## Calculated change in volume per atom and maximum gap near the Fermi level of point defects in crystals that contain phosphorus

In the table that follows, each of 6 point defects in crystals that contain phosphorus is listed with its change in volume per atom and maximum gap near the Fermi level, as calculated in the unnamed plane-wave code with HSE06.

```json
[
  {"crystal": "CuPN2", "crystal structure": "I-42d", "defect": "Cl-doped, cell of 32 atoms", "change in volume (%)": 6.075, "max. gap near the Fermi level (eV)": 1.9},
  {"crystal": "AlP", "crystal structure": "zinc blende", "defect": "12.5% Br", "change in volume (%)": 3.971, "max. gap near the Fermi level (eV)": 1.3},
  {"crystal": "KPH2O4", "crystal structure": "Fdd2", "defect": "Si-doped, cell of 32 atoms", "change in volume (%)": 2.831, "max. gap near the Fermi level (eV)": 4.7},
  {"crystal": "CdGeP2", "crystal structure": "I-42d", "defect": "Br-doped, cell of 32 atoms", "change in volume (%)": 2.316, "max. gap near the Fermi level (eV)": 0.9},
  {"crystal": "AlSiP3", "crystal structure": "Pnma", "defect": "Sb-doped, cell of 40 atoms", "change in volume (%)": 1.556, "max. gap near the Fermi level (eV)": 0.7},
  {"crystal": "In3CuP2Te2", "crystal structure": "P-4m2", "defect": "Ge-doped, cell of 32 atoms", "change in volume (%)": 0.658, "max. gap near the Fermi level (eV)": 0.7}
]
```

The change in volume per atom and the maximum gap near the Fermi level tend to rise together: where the change in volume per atom is larger, the maximum gap near the Fermi level is usually larger too. Cl-doped CuPN2 and Si-doped KPH2O4 go against this tendency. Cl-doped CuPN2 has the larger change in volume per atom (6.075 % against 2.831 %), yet its maximum gap near the Fermi level is smaller: 1.9 eV against 4.7 eV. Of all the crystals in the table, Cl-doped CuPN2 has the largest change in volume per atom, 6.075 %, and Ge-doped In3CuP2Te2 the smallest, 0.658 %.